Calculated values of defect formation energy and maximum shift of a host atom follow for 11 point defects in crystals that contain silicon. Method: r2SCAN. Program: VASP 6.6.1.

| crystal | crystal structure | defect | defect formation energy (eV) | max. shift of a host atom (Å) |
|---|---|---|---|---|
| MgSiN2 | Pna2_1 | Si interstitial, cell of 33 atoms | 8.736 | 0.9 |
| V3Si | Pm-3n | Si vacancy, cell of 31 atoms | 5.220 | 0.0 |
| WSi4C5 | R3m | W interstitial, cell of 41 atoms | 4.832 | 0.3 |
| Ge2SiN4 | I-42d | N interstitial, cell of 29 atoms | 4.486 | 0.6 |
| Si3GeSnC3 | P3m1 | Si vacancy (next to 4 C), cell of 31 atoms | 4.199 | 0.3 |
| Si2PbC3 | P3m1 | Si vacancy (site 1 of 4), cell of 35 atoms | 2.890 | 2.1 |
| WSi2 | I4/mmm | W vacancy, cell of 26 atoms | 2.607 | 0.0 |
| Si4GeSnN8 | Pm | N vacancy (site 7 of 8), cell of 27 atoms | 1.918 | 0.2 |
| Cd3Os4Si3 | C2/m | Cd vacancy (next to 4 Cd and 8 Os), cell of 29 atoms | 0.110 | 1.1 |
| Si2GeSn | P-4m2 | Si-on-Sn antisite, cell of 32 atoms | -0.294 | 0.2 |
| NbSiC2 | R3m | O interstitial, cell of 29 atoms | -1.429 | 0.5 |

The lowest defect formation energy is that of the O interstitial in NbSiC2, -1.429 eV. The highest is that of the Si interstitial in MgSiN2, 8.736 eV. No clear pattern links the defect formation energy to the maximum shift of a host atom among these crystals. Only neutral defects are considered. Atoms added or removed are exchanged with the pure elements.